**Calculated mean nearest-neighbour distance and band gap for crystals that contain rubidium**

The following table covers 10 crystals that contain rubidium. It shows their calculated mean nearest-neighbour distance and band gap, obtained with PBE in GPAW 26.7.0. Unlike the other columns, the mean atomic mass was not computed. It is simply read off from the formula.

| crystal | structure | mean nearest-neighbour distance (Å) | mean atomic mass (u) | band gap (eV) |
|---|---|---|---|---|
| Rb2Na2PCl | R-3m | 2.968 | 47.2 | 0.000 |
| RbKCo2F6 | Fm-3m | 2.240 | 35.6 | 0.000 |
| RbRu2Ge2 | Fddd | 2.615 | 86.6 | 0.000 |
| RbAu | CsCl type | 3.636 | 141.2 | 0.370 |
| RbLuSe2 | R-3m | 3.001 | 104.6 | 1.991 |
| Rb3ScI6 | Fm-3m | 3.272 | 106.3 | 2.404 |
| RbAgGeF6 | P3m1 | 2.030 | 42.2 | 2.939 |
| RbK2ScCl6 | Fm-3m | 2.839 | 42.1 | 4.089 |
| CsRb3Br2Cl2 | I4/mmm | 3.448 | 77.5 | 4.451 |
| RbClO3 | R3m | 1.827 | 33.8 | 5.260 |

- RbAu has the largest mean nearest-neighbour distance in the table, 3.636 Å. At the other end, RbClO3 has the smallest mean nearest-neighbour distance, 1.827 Å.
- On the whole, a larger mean nearest-neighbour distance goes with a higher mean atomic mass in this table. A few crystals may not follow this.
- The tendency does not hold everywhere. Take Rb2Na2PCl and RbRu2Ge2. The mean nearest-neighbour distance of Rb2Na2PCl is 2.968 Å and that of RbRu2Ge2 is 2.615 Å, so Rb2Na2PCl has the larger mean nearest-neighbour distance. Even so, the mean atomic mass of Rb2Na2PCl is lower than that of RbRu2Ge2, 47.2 u compared with 86.6 u.
- The same kind of exception appears for CsRb3Br2Cl2 and RbLuSe2. Although CsRb3Br2Cl2 has the larger mean nearest-neighbour distance of the two (3.448 Å against 3.001 Å), its mean atomic mass of 77.5 u is lower than that of RbLuSe2, which is 104.6 u.
- The mean nearest-neighbour distance alone does not fix the mean atomic mass. Rb2Na2PCl and RbLuSe2 have a similar mean nearest-neighbour distance, 2.968 Å and 3.001 Å, and still a clearly different mean atomic mass, 47.2 u and 104.6 u.